The table lists 7 crystals of space group P4mm with their effective electron mass and minimum direct gap, calculated with PBE in GPAW 26.7.0. The crystal structures had been relaxed beforehand with rev-vdW-DF2.

```
crystal     electron mass (mₑ)  minimum direct gap (eV)
CuSn2SbF8                 1.89                    1.671
CuSn2SbBr8                1.28                    0.473
CuSn2SbCl8                1.26                    0.402
CdPbO2                    0.71                    1.679
LiBiO2                    0.62                    1.692
LiPO2                     0.57                    1.534
LiAsO2                    0.53                    1.665
```

The minimum direct gap is of no clear help in judging the effective electron mass for these crystals.